## Crystals of three elements, with calculated mean nearest-neighbour distance and density of states near the Fermi level

The table below lists mean nearest-neighbour distance and density of states near the Fermi level for 16 crystals of three elements, calculated with PBE in SIESTA.

```
crystal	mean nearest-neighbour distance (Å)	DOS within 0.2 eV of the Fermi level (states/eV per atom)
ZrHfMo4 (F-43m)	2.843	0.55
TaNbW2 (Pmmm)	2.803	0.73
TiTaW2 (Pmmm)	2.774	1.25
Ti2AlCu (P4/mmm)	2.735	0.90
Mn2ZnAu (P4/mmm)	2.699	0.54
Ti2MnRu (P4/mmm)	2.620	0.60
Mg4CuS5 (I4/mmm)	2.555	0.32
Ti3IrSi4 (Pm)	2.495	0.57
KCu4S3 (P4/mmm)	2.474	0.48
Cs2AuF4 (I4/mmm)	2.450	0.43
HfMoS4 (Cmmm)	2.439	0.79
Hf3NbN4 (C2/m)	2.237	0.33
Nb4CN3 (P-3m1)	2.207	0.31
Na2PdH2 (I4/mmm)	1.978	0.07
ZrCoH2 (Cmmm)	1.963	0.53
ScPdC2 (P4/nmm)	1.789	0.39
```

In general, the density of states near the Fermi level is higher where the mean nearest-neighbour distance is larger. Mn2ZnAu and HfMoS4 do not follow the tendency. The mean nearest-neighbour distance is 2.699 Å for Mn2ZnAu and 2.439 Å for HfMoS4, so larger for Mn2ZnAu, while the density of states near the Fermi level of Mn2ZnAu (0.54 states/eV per atom) is lower than that of HfMoS4 (0.79 states/eV per atom).

The density of states near the Fermi level ranges from 0.07 states/eV per atom for Na2PdH2 to 1.25 states/eV per atom for TiTaW2. Averaged over the 4 crystals that contain titanium, the density of states near the Fermi level is 0.83 states/eV per atom, against 0.46 states/eV per atom for the remaining crystals. Although TaNbW2 and TiTaW2 are close in mean nearest-neighbour distance, at 2.803 Å and 2.774 Å, their density of states near the Fermi level is 0.73 states/eV per atom and 1.25 states/eV per atom respectively.